Gathered in the table are 10 antimony-doped crystals, together with their substitution energy and change in volume per atom as calculated with UPET 0.3.1 using PET-OMat-S.

| crystal | crystal structure | defect | substitution energy (eV) | change in volume (%) |
|---|---|---|---|---|
| VWN2 | Pmm2 | Sb-doped, cell of 32 atoms | 4.67 | 2.5 |
| MoSi2 | P6_222 | Sb-doped, cell of 27 atoms | 2.58 | 2.9 |
| MgPbSeS | R3m | Sb-doped, cell of 28 atoms | 2.31 | 2.5 |
| ZnSe | wurtzite | Sb-doped, +2% biaxial strain in the (0001) plane, cell of 36 atoms | 2.08 | 0.9 |
| Al5In3P8 | Cm | Sb-doped, cell of 32 atoms | 1.12 | 2.3 |
| Si3Ge | Pmc2_1 | Sb-doped, cell of 32 atoms | 0.79 | 1.5 |
| CdSnPb4Te6 | P-3m1 | Sb-doped, cell of 36 atoms | 0.77 | 0.4 |
| SiGe | Imm2 | Sb-doped, +1.2% biaxial strain in the (110) plane, cell of 32 atoms | 0.75 | 0.8 |
| Ge2Sn4Te3Se3 | Pm | Sb-doped, cell of 24 atoms | 0.68 | -0.8 |
| SrAlSi | P-6m2 | Sb-doped, cell of 24 atoms | 0.13 | 2.2 |

Taken together, the entries show the change in volume per atom growing with the substitution energy in most cases, so that a higher substitution energy mostly goes with a larger change in volume per atom. One pair that goes against it is Sb-doped CdSnPb4Te6 and Sb-doped SrAlSi. Although Sb-doped CdSnPb4Te6 has the higher substitution energy, 0.77 eV compared with 0.13 eV, its change in volume per atom of 0.4 % is smaller than the 2.2 % of Sb-doped SrAlSi. For the 3 crystals that contain germanium, the mean substitution energy comes to 0.74 eV, and for the remaining crystals to 1.95 eV. The substitution energy spans the range from 0.13 eV for Sb-doped SrAlSi to 4.67 eV for Sb-doped VWN2.